Using VASP, the maximum atomic spin moment and maximum gap near the Fermi level of 7 point defects in crystals that contain silicon were calculated with LDA. The results are set out in the table below. The calculations use structures that had previously been relaxed with r2SCAN.

```json
[
  {"crystal": "Al2SiO5", "crystal structure": "Pnma", "defect": "Al vacancy (4-fold site), cell of 31 atoms", "max. spin moment of an atom (μB)": 0.636, "max. gap near the Fermi level (eV)": 4.60},
  {"crystal": "Mg2SiO4", "crystal structure": "Cmc2_1", "defect": "B-doped, cell of 42 atoms", "max. spin moment of an atom (μB)": 0.460, "max. gap near the Fermi level (eV)": 3.90},
  {"crystal": "K3SiF7", "crystal structure": "P4/mbm", "defect": "F vacancy (3-fold site), cell of 43 atoms", "max. spin moment of an atom (μB)": 0.200, "max. gap near the Fermi level (eV)": 3.74},
  {"crystal": "SiO2", "crystal structure": "rutile", "defect": "Au-doped, cell of 48 atoms", "max. spin moment of an atom (μB)": 0.451, "max. gap near the Fermi level (eV)": 3.11},
  {"crystal": "ZnSiO3", "crystal structure": "R-3", "defect": "Ag-doped, cell of 40 atoms", "max. spin moment of an atom (μB)": 0.432, "max. gap near the Fermi level (eV)": 2.72},
  {"crystal": "ZnSiN2", "crystal structure": "Pna2_1", "defect": "Sb-doped, cell of 32 atoms", "max. spin moment of an atom (μB)": 0.158, "max. gap near the Fermi level (eV)": 2.09},
  {"crystal": "Si", "crystal structure": "diamond", "defect": "Cr-doped, cell of 54 atoms", "max. spin moment of an atom (μB)": 2.195, "max. gap near the Fermi level (eV)": 0.22}
]
```

Of all the crystals listed, Cr-doped Si has the largest maximum atomic spin moment (2.195 μB) and Sb-doped ZnSiN2 the smallest (0.158 μB). Ordering the crystals by maximum atomic spin moment does not bring any evident order to their maximum gap near the Fermi level.